Using VASP with LAK, we obtained the ionisation energy, electron affinity and minimum direct gap of 8 sheets that contain selenium, listed in the table below. All crystals entered the calculations in structures previously relaxed with r2SCAN+D3(BJ).

```
crystal                     form  ionisation energy (eV)  electron affinity (eV)  minimum direct gap (eV)
Sb4Te5Se                2 layers                    4.67                    4.10                    0.584
ZrSn3Se8                2 layers                    6.44                    5.58                    0.898
ZrSeS               single layer                    6.28                    5.19                    1.179
ZrPtSn2Se8          single layer                    6.13                    5.31                    0.860
GaSe        parallel, Se over Se                    5.88                    3.33                    2.621
Sb2Te2Se                2 layers                    4.83                    4.17                    0.671
ZrHf4Se10           single layer                    5.96                    4.88                    1.090
Sn2Se3S             single layer                    6.40                    5.02                    1.484
```

The ionisation energy and the electron affinity tend to move together. Where the ionisation energy is higher, the electron affinity is mostly larger too. Sn2Se3S and ZrPtSn2Se8 go against this tendency. Sn2Se3S has the higher ionisation energy (6.40 eV against 6.13 eV), yet its electron affinity, 5.02 eV, is smaller than that of ZrPtSn2Se8, 5.31 eV. Crystals that contain tin (3 in the table) reach a mean ionisation energy of 6.32 eV, compared with 5.52 eV for the rest. At the top of the ionisation energy range stands ZrSn3Se8 with 6.44 eV. At the bottom stands Sb4Te5Se with 4.67 eV.